## Crystals of three elements, with mean nearest-neighbour distance and maximum zone-centre phonon frequency without LO shift

This table holds calculated mean nearest-neighbour distance and maximum zone-centre phonon frequency without LO shift for 8 crystals of three elements. The method is PET-OMat-S, and the program is UPET. Mean atomic mass comes straight from the formula, not from the calculations.

| crystal | structure | mean nearest-neighbour distance (Å) | mean atomic mass (u) | max. phonon at Γ, no LO shift (cm⁻¹) |
|---|---|---|---|---|
| Co8GeN | P-42m | 2.08 | 55.81 | 733.7 |
| Ni4SiGe3 | Pmn2_1 | 2.34 | 60.09 | 362.4 |
| BaPd3O4 | Cmmm | 2.15 | 65.07 | 534.9 |
| Co9CuAg2 | Pm | 2.45 | 67.47 | 279.7 |
| AlNiRu2 | F-43m | 2.58 | 71.95 | 290.1 |
| Ru2SiGe | P2_1 | 2.42 | 75.71 | 409.1 |
| Ta3Nb5P8 | P3m1 | 2.55 | 78.45 | 405.2 |
| CaCd2Sb2 | P-3m1 | 2.99 | 101.68 | 155.9 |

Crystals with a higher maximum zone-centre phonon frequency without LO shift mostly have a smaller mean nearest-neighbour distance. AlNiRu2 and Co9CuAg2 go against this. AlNiRu2 has the higher maximum zone-centre phonon frequency without LO shift, 290.1 cm⁻¹ to 279.7 cm⁻¹, while its mean nearest-neighbour distance of 2.58 Å is larger than the 2.45 Å of Co9CuAg2.